In CP2K, we ran LDA calculations on 9 crystals of space group P3m1. The table holds the resulting band gaps. Note the two steps: the structures were relaxed with PBE, and the properties were calculated afterwards with a different method. Unlike the other columns, the mean atomic mass comes straight from the formula and not from the calculations.

| crystal | mean atomic mass (u) | band gap (eV) |
|---|---|---|
| YAl4BN6 | 24.31 | 2.610 |
| Al3SbAsP | 51.43 | 0.496 |
| AlGaIn2P4 | 56.28 | 0.464 |
| MgHgO2 | 64.22 | 0.000 |
| ZnCd2SeS2 | 72.22 | 0.359 |
| AlCo2Ag2As | 72.58 | 0.000 |
| YGaAs2 | 77.12 | 0.152 |
| AlGaIn2As4 | 78.25 | 0.000 |
| AlGaIn2Sb4 | 101.67 | 0.000 |

In most cases, the crystals whose band gap is larger are those whose mean atomic mass is lower. YGaAs2 and MgHgO2 go against this tendency. The band gap is 0.152 eV for YGaAs2 and 0.000 eV for MgHgO2, so it is larger for YGaAs2, but the mean atomic mass of YGaAs2 is higher: 77.12 u compared with 64.22 u.